The table below lists the c-axis product of resistivity and mean free path and Young's modulus of 10 crystals of two elements. I calculated all values with PBEsol in VASP.

\begin{tabular}{lrrr}
\hline
crystal & structure & c-axis product of resistivity and mean free path (×10⁻¹⁶ Ω m²) & Young's modulus (GPa) \\
\hline
TiFe & CsCl type & 19.6 & 263.4 \\
TaSi2 & I4/mmm & 15.4 & 354.3 \\
PtPb & NiAs type & 14.7 & 95.2 \\
FePd & WC type & 11.9 & 196.9 \\
AgPb & P4/nmm & 11.8 & 37.5 \\
RhW & P4/mmm & 8.5 & 436.2 \\
W3Mo & P4/mmm & 7.7 & 386.7 \\
NiPd & P-3m1 & 6.7 & 163.3 \\
Pt2Si & I4/mmm & 6.3 & 187.5 \\
TaNb2 & I4/mmm & 5.2 & 133.7 \\
\hline
\end{tabular}

Sorting the table by c-axis product of resistivity and mean free path does not bring the Young's modulus values into any recognizable order. The Young's modulus ranges from 37.5 GPa for AgPb up to 436.2 GPa for RhW.